Each row is one of 7 elemental crystals. The columns give volume per atom and density. Every value was calculated with BP86, using ABACUS.

```
crystal  structure  volume per atom (Å³)  density (g/cm³)
Ir             fcc                 14.61             21.8
Pd             fcc                 15.33             11.5
W              bcc                 16.19             18.9
Ag             fcc                 17.75             10.1
Nb             bcc                 18.11              8.5
Ge         diamond                 24.07              5.0
Bi             bcc                 32.48             10.7
```

The trend is negative. A higher density usually comes with a smaller volume per atom. Compare Bi with Nb. The density of Bi is higher, at 10.7 g/cm³ against 8.5 g/cm³. The volume per atom of Bi is larger, at 32.48 Å³ against 18.11 Å³. This breaks the trend.

Bi is denser than Nb. This holds despite its larger volume per atom. The mean atomic mass of Bi is 209 u. For Nb it is 93 u. Since density is mean atomic mass divided by volume per atom, this explains the result. A mean volume per atom of 15.90 Å³ holds for the 3 crystals that have the fcc structure. The remaining ones average 22.71 Å³. The largest volume per atom belongs to Bi, at 32.48 Å³. The smallest belongs to Ir, at 14.61 Å³.